**Calculated formation energies across crystals that contain selenium**

The unnamed code was used to compute the formation energies of 9 crystals that contain selenium with rVV10. The table collects the results. No calculation went into the mean atomic mass. The formula determines it.

```
crystal,mean atomic mass (u),formation energy (eV/atom)
Zr3Se2S4 (P-3m1),62.2,-1.57
ZrWSe3S (P-3m1),90.7,-0.85
YGaGe2Se5 (P3m1),77.6,-0.71
SiSeS (P2/m),46.4,-0.41
Ga3GeSbSe7 (P3m1),79.7,-0.34
GeSnSb4Se8 (R-3m),93.6,-0.29
WSn3Se8 (P-3m1),97.6,-0.22
Sn2Te3Se (P3m1),116.5,-0.05
Tl8WSe6S (P3m1),145.3,0.11
```

Tl8WSe6S has the highest formation energy in the table, at 0.11 eV/atom. Zr3Se2S4 has the lowest, at -1.57 eV/atom. As a rule, the formation energy goes up with the mean atomic mass. It is a tendency, not a law. The tendency does not hold for ZrWSe3S and SiSeS. With 90.7 u against 46.4 u, ZrWSe3S has the higher mean atomic mass, but with -0.85 eV/atom against -0.41 eV/atom, its formation energy is lower. On average, the formation energy is -0.19 eV/atom for the 3 crystals that contain tin, and -0.63 eV/atom for the others.